Mean nearest-neighbour distance and density of crystals of space group Cm

This section reports calculated values of the mean nearest-neighbour distance and density for 16 crystals of space group Cm. All calculations were carried out in MACE 0.3.16 at the MACE-MPA-0 level.

\begin{tabular}{lrr}
\hline
crystal & mean nearest-neighbour distance (Å) & density (g/cm³) \\
\hline
MgGe2SnSb4 & 2.90 & 6.1 \\
GaInAs2 & 2.56 & 5.2 \\
Ta3Se2S2 & 2.53 & 9.8 \\
SiGe2Sn & 2.47 & 4.8 \\
LaY3O6 & 2.29 & 5.7 \\
HfTaNbN3 & 2.21 & 12.4 \\
Hf2Ti4C3N3 & 2.17 & 8.2 \\
LaBi3O8 & 2.16 & 8.0 \\
Sc3Al2InN6 & 2.16 & 5.0 \\
In5BP3N3 & 2.12 & 5.4 \\
Y2Sc3Al3N8 & 2.07 & 4.5 \\
ThZrTiO6 & 2.01 & 6.0 \\
CrMoCN & 1.96 & 7.7 \\
In3Cu5O4 & 1.95 & 6.1 \\
TaVSb2O10 & 1.89 & 5.5 \\
HfTi3O8 & 1.88 & 4.8 \\
\hline
\end{tabular}

The largest mean nearest-neighbour distance in the table belongs to MgGe2SnSb4 (2.90 Å), whereas the smallest mean nearest-neighbour distance is found for HfTi3O8 (1.88 Å). Comparing the columns for density and mean nearest-neighbour distance reveals no consistent trend. The crystals MgGe2SnSb4 and ThZrTiO6 have nearly the same density (6.1 g/cm³ and 6.0 g/cm³) but clearly different values of mean nearest-neighbour distance (2.90 Å and 2.01 Å).